# Table of elastic constant C13 and Debye temperature for crystals that contain fluorine

This table collects the calculated elastic constant C13 and Debye temperature of 12 crystals that contain fluorine. All values come from PBEsol calculations carried out in GPAW 26.7.0.

```
crystal	structure	C13 (GPa)	elastic Debye temperature (K)
Cs2CuBiF6	P4/mmm	18	205
CsRbSnF6	P3m1	15	199
BaGeF6	R-3m	30	321
PbClF	P4/nmm	46	210
H4NF	P6_3mc	31	368
CsAlF4	I-4m2	12	176
K2PtF4	P4/mmm	13	206
SrPbF4	R-3m	57	280
InF3	R-3c	19	272
CsRbTiF6	P3m1	14	207
GaF3	R-3c	37	451
BaSiF6	R-3m	32	367
```

Of the crystals listed, SrPbF4 has the highest elastic constant C13 (57 GPa) and CsAlF4 the lowest elastic constant C13 (12 GPa). On the whole, a higher Debye temperature goes with a higher elastic constant C13. One departure from the tendency involves BaGeF6 and PbClF. Although BaGeF6 has the higher Debye temperature of the two, at 321 K against 210 K, its elastic constant C13 of 30 GPa is lower than the 46 GPa of PbClF. H4NF and SrPbF4 likewise break the trend. The Debye temperature of H4NF is higher, at 368 K compared with 280 K, whereas its elastic constant C13 is lower: 31 GPa against 57 GPa for SrPbF4. Taking the 4 crystals that contain caesium separately gives a mean elastic constant C13 of 15 GPa, while the remaining crystals average 33 GPa. A nearly identical Debye temperature need not mean a similar elastic constant C13, as PbClF (210 K, 46 GPa) and CsRbTiF6 (207 K, 14 GPa) show.